# Calculated net spin moment per atom and mean nearest-neighbour distance of single layers that contain chlorine

The following table holds the net spin moment per atom and mean nearest-neighbour distance of 9 single layers that contain chlorine. The values come from calculations in SIESTA with WC.

| crystal | net moment per atom (μB) | mean nearest-neighbour distance (Å) |
|---|---|---|
| MnCl2 | 1.7 | 2.520 |
| NiICl | 0.7 | 2.519 |
| FeCl2 | 1.3 | 2.439 |
| V2Br3Cl3 | 0.5 | 2.425 |
| CrPCl | 0.7 | 2.346 |
| V2Br3Cl2F | 0.5 | 2.267 |
| V2Br3ClF2 | 0.5 | 2.221 |
| CrClO | 1.0 | 2.081 |
| FeClO | 1.4 | 2.071 |

In this set, the net spin moment per atom does not follow the mean nearest-neighbour distance in any clear way. For MnCl2 and NiICl, the mean nearest-neighbour distance nearly coincides (2.520 Å, 2.519 Å), while the net spin moment per atom separates them (1.7 μB, 0.7 μB).